Here we look at 17 crystals that contain palladium. Their formation energy, mean nearest-neighbour distance, density of states near the Fermi level and density were calculated with PBE, using VASP, and are collected in the table.

```
crystal             formation energy (eV/atom)  mean nearest-neighbour distance (Å)  DOS within 0.2 eV of the Fermi level (states/eV per atom)  density (g/cm³)
Al3Pd4Si (R3)                           -0.811                                 2.55                                                       0.21            7.616
PdPtIr2Si4 (Pm)                         -0.694                                 2.42                                                       0.15           11.186
CaPd (CsCl type)                        -0.658                                 3.07                                                       0.39            5.485
ScPdIr (Imma)                           -0.650                                 2.76                                                       0.94           11.111
Pd3Pt3Si2Ge (P-6)                       -0.644                                 2.50                                                       0.21           12.701
CoPdPt2Si4 (Pm)                         -0.628                                 2.38                                                       0.28            9.669
Co3PdSi4 (Pm)                           -0.522                                 2.30                                                       0.35            6.550
PdPt5SiGe2 (Pm)                         -0.453                                 2.49                                                       0.23           14.957
Co2PdSi6 (P-3m1)                        -0.384                                 2.31                                                       0.26            5.218
Pd2Te2SeS (Pm)                          -0.271                                 2.57                                                       0.42            7.321
InPdSn (P3m1)                           -0.265                                 2.77                                                       0.37            8.521
Pd5SnPb (R3m)                           -0.262                                 2.68                                                       0.55           11.041
PdBi2 (I4/mmm)                          -0.207                                 3.00                                                       0.44           11.377
Cr6PdRuN2 (P4/mmm)                      -0.203                                 2.07                                                       1.07            8.018
YNbZnPd (Pm)                            -0.188                                 2.77                                                       1.01            7.680
NaPdPtSb (P3m1)                         -0.175                                 2.73                                                       0.54            8.718
Fe2Co7Pd (P3m1)                          0.081                                 2.48                                                       1.06            9.048
```

Of the crystals in the table, CaPd has the largest mean nearest-neighbour distance, 3.07 Å, and Cr6PdRuN2 the smallest, 2.07 Å. If we sort the crystals by mean nearest-neighbour distance, the density of states near the Fermi level goes up and down without a clear pattern. The mean nearest-neighbour distance is 2.76 Å for ScPdIr and 2.73 Å for NaPdPtSb, nearly the same. The density of states near the Fermi level, however, is 0.94 states/eV per atom for the first and 0.54 states/eV per atom for the second.